Data on crystals of two elements: minimum optical phonon frequency and transverse speed of sound

For 18 crystals of two elements, the minimum optical phonon frequency and transverse speed of sound given here were obtained from PBEsol calculations carried out with VASP.

```
crystal     structure  min. optical phonon at Γ (cm⁻¹)  transverse speed of sound (km/s)
V3Ir            Pm-3n                              136                              3.49
HfMo2     cubic Laves                              141                              2.44
ZrAl2          P6/mmm                              142                              3.96
TaN            I4_1md                              168                              4.22
Ge3N4           I-43d                              142                              4.18
Li2S     antifluorite                              338                              4.47
FeS2             Pa-3                              222                              5.37
Hf3N4           Fd-3m                               67                              2.98
GaP              Pa-3                               85                              3.58
ZrO2           Pca2_1                              124                              4.15
CO2          P4_32_12                              159                              6.54
GeO2               Cc                               38                              1.84
CoCu        NiAs type                               90                              2.83
Al3Ag      Cu3Au type                               97                              2.21
VNi3           I4/mmm                              214                              3.59
SiGe       I2_12_12_1                               94                              3.79
HfSe2          Pca2_1                               52                              2.10
NbW              Cmmm                              169                              2.52
```

In general, a higher transverse speed of sound goes along with a higher minimum optical phonon frequency in this set. ZrO2 and NbW go against this: ZrO2 has the higher transverse speed of sound of the two (4.15 km/s against 2.52 km/s), yet its minimum optical phonon frequency is lower (124 cm⁻¹ against 169 cm⁻¹).